Computed volume per atom and Fermi velocity of crystals that contain gold

The following data cover 8 crystals that contain gold. For each, the table gives the volume per atom and Fermi velocity, calculated with r2SCAN in GPAW.

```
crystal            volume per atom (Å³)  mean Fermi velocity (×10⁵ m/s)
TiNi2Au (Heusler)                  13.4                            3.43
AlAu (Cmmm)                        17.1                           13.76
TiAu (CsCl type)                   17.3                            3.63
CdAu3 (Fm-3m)                      18.3                           14.61
LiScAuSn (F-43m)                   18.5                            4.51
InAuPdSn (P3m1)                    21.3                            8.27
InAuSe2 (R3m)                      22.8                            3.34
TlAuSe2 (I-4m2)                    25.8                            3.98
```

The highest Fermi velocity in the table belongs to CdAu3 (14.61 ×10⁵ m/s). The lowest Fermi velocity belongs to InAuSe2 (3.34 ×10⁵ m/s). Sorting the table by the volume per atom leaves the Fermi velocity without any clear pattern. CdAu3 and LiScAuSn have nearly the same volume per atom (18.3 Å³ and 18.5 Å³), but clearly different Fermi velocities: 14.61 ×10⁵ m/s and 4.51 ×10⁵ m/s.